The minimum direct gaps shown here for 13 crystals of three elements are calculated values. GPAW 26.7.0 was used, with PBE as the method. Prior to these calculations, the structures were relaxed with r2SCAN. The mean atomic mass column is obtained from the formula alone, not from the calculations.

\begin{tabular}{lrr}
\hline
crystal & mean atomic mass (u) & minimum direct gap (eV) \\
\hline
ZrHfO4 (Pmn2\_1) & 55.62 & 3.78 \\
SiGeO4 (Imm2) & 27.45 & 4.38 \\
HfTi3O8 (Pmmm) & 37.51 & 1.89 \\
MgZnO2 (Cmmm) & 30.42 & 2.08 \\
Rb2SnBr6 (Fm-3m) & 85.45 & 1.30 \\
VAg3O4 (C2/c) & 54.82 & 1.15 \\
SiGeO4 (P2\_1) & 27.45 & 4.76 \\
Cd2Sn3O8 (C2/m) & 54.53 & 1.24 \\
ZrSiO4 (P4/nbm) & 30.55 & 3.45 \\
Si3GeO8 (P-4m2) & 23.74 & 4.88 \\
CdZnS2 (Ima2) & 60.48 & 1.43 \\
Rb2TiCl6 (Fm-3m) & 47.94 & 2.17 \\
CsTaS3 (P6\_3mc) & 82.01 & 0.54 \\
\hline
\end{tabular}

Minimum direct gap and mean atomic mass tend to run in opposite directions: where the minimum direct gap is larger, the mean atomic mass is mostly lower. ZrHfO4 and HfTi3O8 go against this. Although the minimum direct gap of ZrHfO4 (3.78 eV) is larger than that of HfTi3O8 (1.89 eV), a higher mean atomic mass is obtained for ZrHfO4: 55.62 u against 37.51 u. The mean minimum direct gap is 4.67 eV for the 3 crystals that contain germanium and 1.90 eV for all others. The largest minimum direct gap in the table is found for Si3GeO8 (4.88 eV), the smallest for CsTaS3 (0.54 eV).